This table gives computed minimum direct gaps for 11 crystals of four elements. The calculations used PBE as implemented in CP2K. Unlike the other columns, the mean atomic mass comes from the formula.

| crystal | structure | mean atomic mass (u) | minimum direct gap (eV) |
|---|---|---|---|
| Sr2PtSeO6 | I4/m | 55 | 0.20 |
| ScTaPb2S6 | C2/m | 83 | 0.72 |
| AlGaCu2O4 | C2/m | 36 | 1.24 |
| HfSi4Ge6Sn | C222 | 70 | 0.22 |
| Al2InBN4 | Pmm2 | 29 | 0.87 |
| PbSbBrO2 | I4mm | 88 | 2.00 |
| TaBi2PO8 | Cm | 63 | 3.07 |
| ScAuSeS | R3m | 88 | 1.12 |
| Na2NbBiO6 | R-3 | 44 | 1.30 |
| ZrSnPb2O6 | R3m | 72 | 2.88 |
| NaLiTa2O6 | Pmm2 | 49 | 2.40 |

Knowing the mean atomic mass of a crystal here does not indicate its minimum direct gap in any clear way. The 7 crystals that contain oxygen have a mean minimum direct gap of 1.87 eV. The remaining crystals average 0.73 eV.